# Overview of the calculated formation energy, volume per atom, density and band gap of crystals that contain selenium

The table lists the calculated formation energy, volume per atom, density and band gap of 17 crystals that contain selenium. All values were obtained with PBEsol in VASP 6.6.1.

\begin{tabular}{lrrrr}
\hline
crystal & formation energy (eV/atom) & volume per atom (Å³) & density (g/cm³) & band gap (eV) \\
\hline
ReWTeSe9 (P3m1) & 0.1450 & 24.68 & 6.78 & 0.0 \\
SnPb2SeS2 (I4/mmm) & -0.5142 & 25.82 & 7.25 & 0.0 \\
GaInBi2Se6 (P-6m2) & -0.3014 & 28.09 & 6.36 & 0.0 \\
MgZn3Te2Se2 (P3m1) & -0.5872 & 26.22 & 5.02 & 0.4 \\
InAgSe2 (Pmn2\_1) & -0.3130 & 27.55 & 5.73 & 0.0 \\
FeCo8Se6S2 (I4/mmm) & -0.3879 & 14.73 & 7.06 & 0.0 \\
ZrSnSe2S2 (P-4) & -0.6499 & 29.22 & 4.09 & 1.0 \\
LiAlCd2Se4 (I-42m) & -0.8088 & 25.53 & 4.67 & 1.6 \\
Ba2Sn2Te3Se3 (Cm) & -0.7954 & 33.74 & 5.57 & 0.0 \\
KLiSe2 (P6\_3/mmc) & -0.7804 & 25.56 & 3.31 & 0.7 \\
Mg7Se2S5 (I-4m2) & -1.3509 & 23.51 & 2.46 & 2.8 \\
Ta2Se5 (Pmmn) & -0.3707 & 31.01 & 5.79 & 0.5 \\
MgCdSe2 (R-3m) & -0.8469 & 21.38 & 5.72 & 0.5 \\
CoPdSeO (R3m) & -0.3757 & 13.73 & 7.87 & 0.0 \\
Li2TaOsSe6 (R3) & -0.4923 & 19.69 & 7.24 & 0.0 \\
Mg2Mn3AlSe8 (R-3m) & -0.6642 & 21.88 & 4.73 & 0.0 \\
Pb4Te2SeS (Pmmm) & -0.4006 & 30.49 & 8.14 & 0.0 \\
\hline
\end{tabular}

The formation energy is highest for ReWTeSe9 (0.1450 eV/atom) and lowest for Mg7Se2S5 (-1.3509 eV/atom). Where the formation energy is higher, the density is mostly higher too.

Counter to this tendency, the density of InAgSe2 (5.73 g/cm³) is lower than that of SnPb2SeS2 (7.25 g/cm³), even though the formation energy of InAgSe2 is higher (-0.3130 eV/atom vs -0.5142 eV/atom). The mean formation energy amounts to -0.8623 eV/atom for the 4 crystals that contain magnesium and to -0.4650 eV/atom for all other crystals in the table.